Table of crystals of space group P4/nmm with computed mean nearest-neighbour distances

Here we have 15 crystals of space group P4/nmm. Their mean nearest-neighbour distances were computed with PBEsol, using VASP 6.6.1. The mean atomic mass in the table is not a calculated result: it follows directly from the chemical formula.

| crystal | mean nearest-neighbour distance (Å) | mean atomic mass (u) |
|---|---|---|
| MgPd2Sn2 | 2.7310 | 94.9 |
| Be2Ge2Pb | 2.5362 | 74.1 |
| MgZnO2 | 2.1057 | 30.4 |
| ZrVC2 | 2.0784 | 41.5 |
| ZrAgGe2 | 2.7410 | 86.1 |
| KCoO2 | 2.0358 | 32.5 |
| PrPdSb2 | 2.9209 | 122.7 |
| Hg2SeS | 2.7136 | 128.1 |
| LuNiBC | 1.8441 | 64.1 |
| ZrPbS | 2.6665 | 110.2 |
| AlCoGe | 2.4028 | 52.8 |
| TaSeN | 2.3428 | 91.3 |
| YInN2 | 2.2834 | 57.9 |
| ZnNiAuPd | 2.5964 | 106.9 |
| CdCuO2 | 2.0823 | 52.0 |

Of all entries, PrPdSb2 has the largest mean nearest-neighbour distance, at 2.9209 Å, and LuNiBC the smallest, at 1.8441 Å. The mean nearest-neighbour distance and the mean atomic mass move in the same direction for most of these crystals, with a larger mean nearest-neighbour distance generally meaning a higher mean atomic mass. The tendency does not hold for MgZnO2 compared with LuNiBC. Although the mean nearest-neighbour distance of MgZnO2 is larger, at 2.1057 Å against 1.8441 Å, its mean atomic mass of 30.4 u is lower than the 64.1 u of LuNiBC. With mean nearest-neighbour distances of 2.7410 Å and 2.7136 Å, ZrAgGe2 and Hg2SeS are almost alike in this respect, yet their mean atomic masses differ clearly (86.1 u and 128.1 u).